What follows is a table of volume per atom and minimum direct gap for 14 crystals of four elements, computed with VASP at the PBE level.

| crystal | volume per atom (Å³) | minimum direct gap (eV) |
|---|---|---|
| KLaZr2O6 (I-42m) | 14.13 | 3.65 |
| CaSc2TiO6 (R3) | 12.15 | 3.44 |
| CsLiTa2O6 (Amm2) | 13.68 | 3.20 |
| LiAlAs2O7 (C2) | 11.26 | 3.12 |
| VBi2SbO8 (I-4) | 13.66 | 2.37 |
| K2CdSiSe4 (I-4) | 31.23 | 2.00 |
| AlGa3Cu4O8 (P-3m1) | 11.13 | 1.63 |
| Al2In2AsP3 (R3m) | 24.21 | 1.23 |
| ZnIn2GeO6 (R-3) | 11.62 | 1.17 |
| Zn2CdSnO4 (Amm2) | 15.97 | 1.15 |
| La2TiRuO6 (R-3) | 12.46 | 0.98 |
| KZrAuS3 (Cmcm) | 23.64 | 0.68 |
| CeAl2PbO6 (R32) | 11.09 | 0.42 |
| Zn2InCuSe4 (I-42m) | 24.54 | 0.18 |

There is no evident connection between the volume per atom and the minimum direct gap of the crystals listed here. The minimum direct gap ranges from 0.18 eV for Zn2InCuSe4 up to 3.65 eV for KLaZr2O6. A close match in volume per atom does not imply a close match in minimum direct gap, as the comparison of LiAlAs2O7 and CeAl2PbO6 shows: their volumes per atom are 11.26 Å³ and 11.09 Å³, their minimum direct gaps 3.12 eV and 0.42 eV. Averaged over the 3 crystals that contain zinc, the minimum direct gap is 0.83 eV. For the remaining crystals the mean is 2.07 eV.